For 13 crystals of space group Cmc2_1 we computed the density and mean nearest-neighbour distance with PET-OMat-S in UPET 0.3.1, and the results are collected in the table. The mean atomic mass in the table is not a result of the calculations but follows directly from the formula.

| crystal | density (g/cm³) | mean nearest-neighbour distance (Å) | mean atomic mass (u) |
|---|---|---|---|
| HfGeTe4 | 6.80 | 2.762 | 126.9 |
| Cs2Se3 | 4.08 | 2.888 | 100.5 |
| Ta2CN | 14.34 | 2.242 | 97.0 |
| CoAs | 8.01 | 2.383 | 66.9 |
| Bi2SiO5 | 7.55 | 1.918 | 65.8 |
| Ga3P2N | 4.56 | 2.123 | 47.5 |
| Si2As2O | 3.53 | 1.952 | 44.4 |
| Cu2SiS3 | 3.91 | 2.186 | 41.9 |
| Na6ZnSe2S2 | 2.74 | 2.659 | 38.7 |
| Mg2SbN3 | 4.22 | 2.030 | 35.4 |
| Na2GeO3 | 3.20 | 1.948 | 27.8 |
| Al3P2N | 2.61 | 2.081 | 26.2 |
| B3P2N | 3.13 | 1.717 | 18.1 |

- Among these crystals, B3P2N has the smallest mean nearest-neighbour distance, 1.717 Å, while Cs2Se3 has the largest mean nearest-neighbour distance, 2.888 Å.
- If you compare two crystals from the table, the one with the larger mean nearest-neighbour distance usually also has the higher mean atomic mass.
- Compare Na6ZnSe2S2 with Bi2SiO5. Although Na6ZnSe2S2 has a larger mean nearest-neighbour distance (2.659 Å versus 1.918 Å), its mean atomic mass is lower (38.7 u versus 65.8 u).
- In B3P2N 1.717 Å, Al3P2N 2.081 Å, Ga3P2N 2.123 Å a single element steps down its group while the rest stays the same. The mean nearest-neighbour distance rises steadily along this series.